**Table of band gap, electron affinity and ionisation energy for films that contain oxygen**

Below are 10 films that contain oxygen with their band gap, electron affinity and ionisation energy, each calculated with HSE06@PBE using GPAW. All calculations use structures relaxed earlier with LDA.

| crystal | crystal structure | film | band gap (eV) | electron affinity (eV) | ionisation energy (eV) |
|---|---|---|---|---|---|
| CsKO(110) | half-Heusler | 9.3 Å | 2.3 | 1.033 | 3.4 |
| SrO(110) | rock salt | 9.0 Å | 3.0 | 1.255 | 4.3 |
| ZrO2(010) | P2_1/c | 10.4 Å | 3.4 | 1.274 | 4.7 |
| BaCO3(001) | Pnma | 8.9 Å | 4.9 | 0.556 | 5.4 |
| HfO2(100) | P4_2/nmc | 5.3 Å | 4.1 | 1.530 | 5.6 |
| YClO(101) | P4/nmm | 9.9 Å | 5.9 | 1.701 | 7.6 |
| SiO2(010) | Cc | 12.8 Å | 3.7 | 3.911 | 7.7 |
| Al2O3(100) | C2/m | 22.7 Å | 6.3 | 1.804 | 8.1 |
| Ga2O3(100) | – | 12 Å, Ga at the surface | 4.2 | 4.129 | 8.3 |
| NbBO4(110) | I4_1/amd | 8.7 Å | 4.9 | 4.221 | 9.1 |

Al2O3(100) has the largest band gap in the table (6.3 eV), and CsKO(110) has the smallest (2.3 eV). The band gap tends to be larger where the ionisation energy is higher. One exception: SiO2(010) has a higher ionisation energy than BaCO3(001) (7.7 eV against 5.4 eV), while its band gap is smaller (3.7 eV against 4.9 eV). Likewise, Ga2O3(100) has a higher ionisation energy than YClO(101) (8.3 eV against 7.6 eV), while its band gap is smaller: 4.2 eV against 5.9 eV. For YClO(101) and SiO2(010), the ionisation energy is close (7.6 eV, 7.7 eV), while the band gap is not (5.9 eV, 3.7 eV).